## Maximum atomic spin moment and volume per atom for a set of crystals of three elements

Below you will find 10 crystals of three elements, together with their maximum atomic spin moment and volume per atom. These numbers were calculated using VASP and PBE.

| crystal | max. spin moment of an atom (μB) | volume per atom (Å³) |
|---|---|---|
| Mn3CrTe4 (C2/m) | 3.94 | 22.97 |
| Zr2VRe3 (P6_3/mmc) | 0.00 | 17.28 |
| CdFe2Hg (Heusler) | 2.76 | 16.72 |
| TaCoAs (Pnma) | 0.00 | 14.04 |
| VFe6Ge6 (P6/mmm) | 1.95 | 13.41 |
| Lu4Ni13C4 (Cmmm) | 0.00 | 12.54 |
| Ca2Fe5B4 (Fmmm) | 1.77 | 11.90 |
| Fe2NiCu (P3m1) | 2.54 | 11.65 |
| FePtB (Cm) | 2.43 | 11.15 |
| FeCoB2 (Pmc2_1) | 1.14 | 7.85 |

Sorting the table by maximum atomic spin moment does not put the volume per atom into any recognisable order. The volume per atom ranges from 7.85 Å³ for FeCoB2 up to 22.97 Å³ for Mn3CrTe4. If we pick out the 3 crystals that contain boron, their average volume per atom is 10.30 Å³. For the others, it is 15.52 Å³. Measured volumes are usually slightly smaller than those from PBE, so its densities tend to be slightly too low.